**Density of states near the Fermi level and work function in films with (10-10) faces that contain tin**

The table lists the density of states near the Fermi level and work function of 7 films with (10-10) faces that contain tin, calculated with r2SCAN in VASP. Before these calculations, all structures were relaxed with PBEsol.

| crystal | crystal structure | film | DOS within 0.2 eV of the Fermi level (states/eV per atom) | work function (eV) |
|---|---|---|---|---|
| PdPt2Sn6(10-10) | P-3m1 | 3.9 Å | 0.415 | 4.60 |
| ZnNiSn2(10-10) | P-3m1 | 14.4 Å | 0.404 | 4.47 |
| PtSn(10-10) | – | 7 Å, Sn at the surface | 0.435 | 4.40 |
| CoCuSn2(10-10) | P-3m1 | 6.9 Å | 0.599 | 4.36 |
| LiAuSn2(10-10) | P-3m1 | 3.8 Å | 0.447 | 4.31 |
| CoPdSn2(10-10) | P-3m1 | 13.6 Å | 0.515 | 4.25 |
| In5Sn(10-10) | R32 | 6.6 Å | 0.454 | 4.06 |

The work function of PdPt2Sn6(10-10), 4.60 eV, is the largest work function in the set. At the other end lies In5Sn(10-10), with 4.06 eV. The data show a tendency for the density of states near the Fermi level to be lower in crystals whose work function is larger. Comparing CoCuSn2(10-10) with In5Sn(10-10) gives a counterexample. The work function of CoCuSn2(10-10) (4.36 eV) exceeds that of In5Sn(10-10) (4.06 eV), while the density of states near the Fermi level of CoCuSn2(10-10) (0.599 states/eV per atom) is higher than that of In5Sn(10-10) (0.454 states/eV per atom).